For 16 crystals that contain sodium, we calculated band gaps with BLYP in SIESTA 5.4.2. The results are in the table. Before the calculations, the structures were relaxed with PBE. The column with mean atomic mass needs no calculation. The formula fixes it.

```
crystal       structure  band gap (eV)  mean atomic mass (u)
Na2Ni3Pd3Ge4     P6/mmm           0.00                  69.3
Ba2NaTa3O10      P4/mmm           2.08                  62.5
Na3I2Cl           P-3m1           3.44                  59.7
NaSr2Ta3O10      P4/mmm           2.09                  56.3
NaTa3Zn2O10      P4/mmm           0.16                  53.5
NaScHf2O6         I-42m           3.08                  52.1
NaHf2HO5             Cm           3.03                  51.2
NaCa2Ta3O10      P4/mmm           2.18                  50.4
NaMg2Ta3O10      P4/mmm           1.33                  48.4
NaLaZr2O6        P4/mmm           3.15                  44.0
NaScSn2O6         I-42m           1.36                  40.1
NaSn2HO5             Cm           0.00                  37.9
NaScZr2O6         I-42m           2.99                  34.6
NaZr2HO5             Cm           2.81                  31.8
NaScTi2O6         I-42m           2.08                  26.0
NaMn2HO5             Cm           0.00                  23.8
```

The band gap and the mean atomic mass show no clear relation in this table. NaSr2Ta3O10 and NaScTi2O6 match closely in band gap, at 2.09 eV and 2.08 eV. In mean atomic mass they differ clearly, at 56.3 u and 26.0 u. The series NaScTi2O6 2.08 eV, NaScZr2O6 2.99 eV, NaScHf2O6 3.08 eV shows the band gap increasing steadily down the group.